### Computed change in volume per atom, distance to the site's neighbours and gap between filled and empty levels of point defects in crystals that contain tantalum

Listed here are 10 point defects in crystals that contain tantalum with their change in volume per atom, distance to the site's neighbours and gap between filled and empty levels. These are calculated values, obtained with r2SCAN in the unnamed code, not measurements.

```
crystal    crystal structure                      defect  change in volume (%)  mean distance to neighbours (Å)  gap between filled and empty levels (eV)
LiTaO3                   R3c  Au-doped, cell of 70 atoms                  -0.3                             2.00                                       2.2
TaNbP2                  Imm2                      20% Ti                  -0.2                             2.52                                       0.0
TaAs                  I4_1md  Ti-doped, cell of 36 atoms                  -0.2                             2.60                                       0.0
K3TaO8                 I-42m  Nb-doped, cell of 48 atoms                   0.0                             2.03                                       3.5
TaNbV2O10                 Pm                       10% N                   0.4                             1.69                                       0.0
TaP                   I4_1md  Zr-doped, cell of 36 atoms                   0.8                             2.58                                       0.0
Ta3N5                   Cmcm                    8.33% Sn                   1.0                             2.16                                       0.0
Ta3VO10                 Amm2  Mo-doped, cell of 42 atoms                   1.9                             1.87                                       0.7
Ta2O5                   Pmmn                      25% Sn                   2.0                             2.05                                       0.0
TaNO                    C2/m  Na-doped, cell of 48 atoms                   3.5                             2.52                                       1.3
```

For these crystals the change in volume per atom and the gap between filled and empty levels appear unrelated, at least in any way that is clear from the table. The largest change in volume per atom in the table belongs to Na-doped TaNO (3.5 %). The smallest change in volume per atom belongs to Au-doped LiTaO3 (-0.3 %).